For 6 crystals that contain zinc I ran PBEsol calculations in VASP. The table shows the resulting mean nearest-neighbour distance, static permittivity, electronic permittivity and effective electron mass.

```
crystal,mean nearest-neighbour distance (Å),static relative permittivity,electronic relative permittivity,electron mass (mₑ)
ZnWO4 (P2/c),1.88,18,5.461,1.37
MgZnIn4O8 (F-43m),2.07,10,4.380,0.21
MgZn2BeTe4 (P3m1),2.58,10,7.618,0.13
Mg2Zn2CdSe5 (I-4m2),2.51,9,6.280,0.12
Mg3Zn3TeSe5 (P31m),2.49,9,6.205,0.12
MgZn2O3 (R3),1.97,8,4.140,0.22
```

I get the largest mean nearest-neighbour distance for MgZn2BeTe4, 2.58 Å, and the smallest mean nearest-neighbour distance for ZnWO4, 1.88 Å. The electronic permittivity and the mean nearest-neighbour distance follow each other fairly well: a higher electronic permittivity mostly means a larger mean nearest-neighbour distance, with some exceptions. One case that doesn't fit is ZnWO4 compared with MgZnIn4O8. The electronic permittivity of ZnWO4 is 5.461 and that of MgZnIn4O8 is 4.380, but the mean nearest-neighbour distance of ZnWO4 (1.88 Å) is smaller than the 2.07 Å of MgZnIn4O8.